### Computed mean nearest-neighbour distance and band gap of sheets that contain gallium

For 11 sheets that contain gallium, the table gives the mean nearest-neighbour distance and band gap that SIESTA 5.4.2 yields at the PBEsol+D3 level.

```
crystal                             form  mean nearest-neighbour distance (Å)  band gap (eV)
GaS                         single layer                                 2.34          2.578
Ga4SeS3                     single layer                                 2.36          2.540
Ga2SeS                      single layer                                 2.40          2.410
GaInS2                      single layer                                 2.44          2.242
GaSe                        single layer                                 2.45          2.236
AlGa5Te5Se                  single layer                                 2.53          1.484
AlGa10InTe10Se2             single layer                                 2.55          1.461
Ga5InTe5Se                  single layer                                 2.57          1.433
Ga2TeSe                         2 layers                                 2.50          0.958
GaTe                            2 layers                                 2.55          0.946
GaInTe2          turned 180°, Te over In                                 2.68          0.835
```

Where the mean nearest-neighbour distance is larger, the band gap is usually smaller. AlGa10InTe10Se2 and Ga2TeSe run against this tendency: AlGa10InTe10Se2 has the larger mean nearest-neighbour distance of the two (2.55 Å against 2.50 Å), yet its band gap, 1.461 eV, is larger than that of Ga2TeSe, 0.958 eV.